# Volume per atom and density for a set of crystals that contain germanium

We calculate the volume per atom and density of 8 crystals that contain germanium. We use rMS-RPBEl and run the calculations in VASP 6.6.1. The table below shows the results. The mean atomic mass is not a calculated result. It follows from the formula alone.

```
crystal,structure,mean atomic mass (u),volume per atom (Å³),density (g/cm³)
Mg2GeSnSe6,R3,71.38,24.2,4.9
Mg2Ge,antifluorite,40.41,22.2,3.0
PtGe2,fluorite,113.45,18.1,10.4
TiPtGe,half-Heusler,105.19,17.6,9.9
Be2Ge,antifluorite,30.22,13.1,3.8
Si4GeC3,P-43m,27.63,12.8,3.6
HgGeH6,Fm-3m,34.91,12.2,4.7
MgGeO3,Cmcm,28.99,9.4,5.1
```

The volume per atom ranges from 9.4 Å³ for MgGeO3 to 24.2 Å³ for Mg2GeSnSe6. The volume per atom and the mean atomic mass tend to rise together. A larger volume per atom usually goes with a higher mean atomic mass.

An exception is Mg2GeSnSe6 against PtGe2. Its volume per atom is larger (24.2 Å³ against 18.1 Å³), yet its mean atomic mass is lower (71.38 u against 113.45 u). We see the same break with Mg2Ge and TiPtGe. For Mg2Ge, the volume per atom is 22.2 Å³ and the mean atomic mass is 40.41 u. For TiPtGe, the volume per atom is 17.6 Å³ and the mean atomic mass is 105.19 u. So Mg2Ge has the larger volume per atom, yet its mean atomic mass is lower.